**Point defects in crystals that contain nitrogen and their computed gap between filled and empty levels and maximum atomic spin moment**

For 8 point defects in crystals that contain nitrogen, the following table gives the gap between filled and empty levels and maximum atomic spin moment. These values come from calculations with PBE0, carried out in the unnamed code. Before these calculations, the crystal structures had been relaxed with a different method, namely PBEsol.

```
crystal     crystal structure                                                                     defect  gap between filled and empty levels (eV)  max. spin moment of an atom (μB)
Ge2SnN4                P2_1/m                                                 Ga-doped, cell of 42 atoms                                       1.0                              0.42
InAlN2                     Cm                                                  C-doped, cell of 36 atoms                                       1.6                              0.38
Ga3AlN4                    Cm                                                 Fe-doped, cell of 32 atoms                                       4.0                              3.74
BC2N                   P222_1  N interstitial, −0.8% biaxial strain in the (010) plane, cell of 65 atoms                                       3.4                              0.27
Sn3N4                    P31c                                 Sn vacancy (site 1 of 2), cell of 27 atoms                                       2.0                              0.75
Si3N4                   I-43d                                                                   8.33% Al                                       0.0                              0.07
AlAsN2O                    Cc                                                 Hg-doped, cell of 30 atoms                                       1.8                              0.37
Sc2GaIn2N5                R3m                                           N interstitial, cell of 31 atoms                                       0.0                              0.18
```

Crystals with a larger maximum atomic spin moment tend to have a larger gap between filled and empty levels as well, although this is a tendency rather than a strict rule. Compare Ga-doped Ge2SnN4 with the N interstitial in BC2N: Ga-doped Ge2SnN4 has the larger maximum atomic spin moment, 0.42 μB against 0.27 μB, while its gap between filled and empty levels of 1.0 eV is smaller than the 3.4 eV of the N interstitial in BC2N. Averaged over the 3 crystals that contain aluminium, the maximum atomic spin moment comes to 1.50 μB. The remaining crystals give a mean of 0.34 μB.